The distance to the site's neighbours, change in volume per atom and density of states near the Fermi level of 8 point defects in crystals that contain tin were computed with SCAN in VASP. The table collects the results.

| crystal | crystal structure | defect | mean distance to neighbours (Å) | change in volume (%) | DOS within 0.4 eV of the Fermi level (states/eV per atom) |
|---|---|---|---|---|---|
| Si4Ge3Sn | P3m1 | 25% Al | 2.4670 | 3.402 | 0.234 |
| AuSn | NiAs type | 25% Al | 2.7480 | -5.601 | 0.284 |
| LiPt2Sn | P6_3/mmc | In-doped, cell of 32 atoms | 3.0705 | 1.416 | 0.396 |
| Ag2AuSn | P3m1 | 25% Cd | 3.1594 | 3.882 | 0.313 |
| Sn4As3 | R-3m | 16.7% P | 2.8011 | -1.035 | 0.299 |
| In2Ag9Sn | P-3m1 | 25% Hg | 2.9569 | 0.127 | 0.284 |
| GeSn | zinc blende | 25% Al | 2.5113 | -4.565 | 0.286 |
| LiScSn | half-Heusler | Pb-doped, cell of 24 atoms | 2.9747 | 4.003 | 0.328 |

The density of states near the Fermi level is highest for In-doped LiPt2Sn and lowest for Si4Ge3Sn with 25% Al. The distance to the site's neighbours tends to be larger in crystals whose density of states near the Fermi level is higher. An exception is GeSn with 25% Al. Its density of states near the Fermi level is higher than that of In2Ag9Sn with 25% Hg (0.286 states/eV per atom against 0.284 states/eV per atom), but its distance to the site's neighbours is smaller: 2.5113 Å against 2.9569 Å.